I have now computed change in volume per atom and substitution energy for 11 point defects in crystals that contain scandium with PET-OMat-S, running UPET, and the results are collected in the following table.

```
crystal    crystal structure                      defect  change in volume (%)  substitution energy (eV)
ScZnGaO4                 R3m  Cd-doped, cell of 28 atoms                  1.84                      7.53
ScBiO3                   R3c  Pb-doped, cell of 30 atoms                  4.04                      7.32
ScAlO3                   R3c  Sn-doped, cell of 40 atoms                  3.24                      5.10
ScAl2InS6                 R3  Hg-doped, cell of 40 atoms                  2.07                      3.09
ScInS2              P6_3/mmc   P-doped, cell of 32 atoms                  1.52                      1.79
ScNbB4                  Pmmm   C-doped, cell of 24 atoms                 -0.99                      1.31
NaMg4Sc                F-43m  Hf-doped, cell of 24 atoms                 -1.38                      1.20
ScTi3Fe8                 R3m  Mo-doped, cell of 36 atoms                  1.25                      1.01
Sc3In2N5                R-3m  Sn-doped, cell of 30 atoms                  0.06                      0.61
ScNb3Re2                Imm2  Zr-doped, cell of 36 atoms                  0.08                     -0.19
ScNbSi2O8              I-4m2  Ta-doped, cell of 48 atoms                 -0.21                     -1.18
```

Pb-doped ScBiO3 comes out with the largest change in volume per atom in the table, 4.04 %, while the smallest change in volume per atom, -1.38 %, belongs to Hf-doped NaMg4Sc. On the whole, a larger change in volume per atom is mostly found in the crystals whose substitution energy is higher. The trend does not hold for C-doped ScNbB4 and Zr-doped ScNb3Re2. Although the substitution energy of C-doped ScNbB4 is higher (1.31 eV compared with -0.19 eV), its change in volume per atom of -0.99 % is smaller than the 0.08 % of Zr-doped ScNb3Re2. Cd-doped ScZnGaO4 and Sn-doped ScAlO3 break the tendency as well. In my results Cd-doped ScZnGaO4 has the higher substitution energy, 7.53 eV against 5.10 eV for Sn-doped ScAlO3, while its change in volume per atom of 1.84 % is smaller than the 3.24 % I obtained for Sn-doped ScAlO3. Averaged over the 3 crystals that contain niobium, the change in volume per atom is -0.37 %. For the rest it is 1.58 %. The defects are neutral, and their energies are for atoms exchanged with the pure elements.